**Computed density of states near the Fermi level and formation energy for crystals of space group P6_3/mmc**

Calculated values of density of states near the Fermi level and formation energy for 15 crystals of space group P6_3/mmc are collected in the table. All calculations used PBE and were run in GPAW.

| crystal | DOS within 0.2 eV of the Fermi level (states/eV per atom) | formation energy (eV/atom) |
|---|---|---|
| TaSnS2 | 0.351 | −0.864 |
| Zr2InC | 0.282 | −0.780 |
| Nb2AsC | 0.375 | −0.716 |
| TiC | 0.130 | −0.637 |
| Ta2GaC | 0.392 | −0.553 |
| CaGa2 | 0.143 | −0.509 |
| Nb2SnC | 0.450 | −0.501 |
| Pd2Ge | 0.559 | −0.390 |
| Li2MgSb | 0.462 | −0.345 |
| Ir2Si | 0.499 | −0.287 |
| NbCo3 | 0.974 | −0.190 |
| Ga3Ru2 | 0.531 | −0.056 |
| GaRu3 | 1.373 | 0.060 |
| CrSi | 0.575 | 0.460 |
| ReC2 | 0.394 | 1.322 |

The formation energy ranges from −0.864 eV/atom for TaSnS2 to 1.322 eV/atom for ReC2. Crystals with a higher density of states near the Fermi level tend to have a higher formation energy as well. The trend does not hold for Pd2Ge relative to ReC2. The density of states near the Fermi level is higher for Pd2Ge (0.559 states/eV per atom) than for ReC2 (0.394 states/eV per atom), while the formation energy is lower for Pd2Ge (−0.390 eV/atom) than for ReC2 (1.322 eV/atom). Ta2GaC and ReC2 are almost alike in density of states near the Fermi level, at 0.392 states/eV per atom and 0.394 states/eV per atom, while their values of formation energy, −0.553 eV/atom and 1.322 eV/atom, are well apart.